## Table of formation energy and minimum direct gap for crystals of space group R-3

The table below lists the formation energy and minimum direct gap of 10 crystals of space group R-3, which I calculated with PBE in Quantum ESPRESSO.

```
crystal	formation energy (eV/atom)	minimum direct gap (eV)
La4Hf3O12	-3.507	4.40
La3LuO6	-3.479	3.92
La2LuAlO6	-3.366	4.39
CaLa2SnO6	-2.811	4.20
Al3InO6	-2.541	3.68
NaNbO3	-2.527	4.10
ZrZnB2O6	-2.492	4.07
CaLi3MnN3	-0.707	1.00
Li16Sb2N8O	-0.587	2.44
CsAuC2N2	-0.144	3.75
```

There is a general tendency for the minimum direct gap to be smaller when the formation energy is higher. The tendency does not hold for CaLa2SnO6 and La3LuO6. The formation energy of CaLa2SnO6 is higher (-2.811 eV/atom, against -3.479 eV/atom for La3LuO6). Its minimum direct gap is larger (4.20 eV, against 3.92 eV). Another exception concerns ZrZnB2O6 and Al3InO6. Although the formation energy of ZrZnB2O6 is higher (-2.492 eV/atom compared with -2.541 eV/atom), its minimum direct gap (4.07 eV) is larger than that of Al3InO6 (3.68 eV). CsAuC2N2 has the highest formation energy in the table, at -0.144 eV/atom, while the lowest formation energy, -3.507 eV/atom, belongs to La4Hf3O12. Of the crystals in the table, 3 contain nitrogen. Their mean formation energy is -0.479 eV/atom, while that of the others is -2.960 eV/atom.